Results for films that contain rhenium: work function and mean nearest-neighbour distance

The table lists work function and mean nearest-neighbour distance for 16 films that contain rhenium, calculated with PBE in VASP.

| crystal | crystal structure | film | work function (eV) | mean nearest-neighbour distance (Å) |
|---|---|---|---|---|
| RhRe(110) | P4/mmm | 7.6 Å | 4.8 | 2.555 |
| HfTiRe2(010) | – | 9 Å, Hf at the surface | 4.4 | 2.651 |
| CoReP(010) | Pnma | 5.7 Å | 5.1 | 2.266 |
| ReMoTe2S2(110) | Imm2 | 15.3 Å | 4.6 | 2.486 |
| Nb5Re2Mo3(100) | – | 8 Å, Re at the surface | 3.9 | 2.664 |
| RuReW2(010) | – | 9 Å, Ru at the surface | 5.0 | 2.668 |
| Co2Rh3Re5(110) | – | 10 Å, Co at the surface | 4.7 | 2.558 |
| TiAlRe2(010) | – | 9 Å, Al at the surface | 4.6 | 2.622 |
| TaReSi4(100) | C2/m | 4.0 Å | 4.5 | 2.567 |
| NiPtRe6(0001) | – | 9 Å, Pt at the surface | 5.4 | 2.610 |
| HfReTe2S2(110) | Imm2 | 15.8 Å | 4.7 | 2.528 |
| NiRe3(0001) | – | 9 Å, Ni at the surface | 5.3 | 2.590 |
| FeReMo(001) | – | 13 Å, Re at the surface | 5.3 | 2.564 |
| TiNbRe2(010) | – | 9 Å, Nb at the surface | 4.8 | 2.648 |
| Co2ReWP2(100) | Pmn2_1 | 7.6 Å | 5.0 | 2.269 |
| Re2N(10-10) | P6_3/mmc | 5.0 Å | 4.9 | 2.101 |

RuReW2(010) has the largest mean nearest-neighbour distance, at 2.668 Å. Re2N(10-10) has the smallest, at 2.101 Å. In this table, mean nearest-neighbour distance and work function appear unrelated. The mean nearest-neighbour distance of Nb5Re2Mo3(100) (2.664 Å) is close to that of TiNbRe2(010) (2.648 Å), while their work functions are 3.9 eV and 4.8 eV.